**Summary of mean nearest-neighbour distance and density of states near the Fermi level across films that contain zirconium**

You'll find 17 films that contain zirconium listed below together with their mean nearest-neighbour distance and density of states near the Fermi level, each calculated with PBE using Quantum ESPRESSO.

```
crystal           crystal structure                     film  mean nearest-neighbour distance (Å)  DOS within 0.2 eV of the Fermi level (states/eV per atom)
Sc2Zr3Hf3(0001)                   –  10 Å, Zr at the surface                                 3.01                                                       1.28
Zr2Ag(001)                   I4/mmm                    6.1 Å                                 2.98                                                       1.94
ZrTe(100)                      Pnma                    7.4 Å                                 2.86                                                       0.68
ZrBrCl(100)                  P4/nmm                   11.6 Å                                 2.63                                                       0.89
ZrHfSi2(010)                 Pmc2_1                   10.6 Å                                 2.57                                                       0.66
Zr2HfAl3Ni3(010)               Amm2                   11.9 Å                                 2.55                                                       0.69
ZrTiSi2(010)                 Pmc2_1                   15.5 Å                                 2.53                                                       0.64
ZrSi2(001)                     Cmcm                    7.4 Å                                 2.53                                                       0.40
Zr2CoP(010)                  P2_1/m                    3.6 Å                                 2.37                                                       1.01
ZrHf2C3(001)                   Immm                    5.0 Å                                 2.28                                                       0.53
Zr2HfN3(001)                 I4/mmm                   20.6 Å                                 2.25                                                       0.35
ZrHfCN(110)                  P4/mmm                    4.6 Å                                 2.23                                                       0.31
Zr3Ti2C5(010)                  C2/m                    9.2 Å                                 2.21                                                       0.17
ZrHf4N5(010)                   Immm                    6.8 Å                                 2.21                                                       0.39
Zr2BC(10-10)                   R-3m                    4.8 Å                                 2.16                                                       0.70
Zr2HfMoC4(010)                   Cm                    8.1 Å                                 2.15                                                       0.34
ZrTaCN(11-20)                  P3m1                    7.9 Å                                 2.14                                                       0.46
```

The density of states near the Fermi level is highest for Zr2Ag(001), at 1.94 states/eV per atom, and lowest for Zr3Ti2C5(010), at 0.17 states/eV per atom. If you compare two crystals, the one with the higher density of states near the Fermi level usually has the larger mean nearest-neighbour distance as well. Zr2BC(10-10) has a higher density of states near the Fermi level than ZrSi2(001) (0.70 states/eV per atom against 0.40 states/eV per atom), but its mean nearest-neighbour distance, 2.16 Å, is smaller than that of ZrSi2(001), 2.53 Å.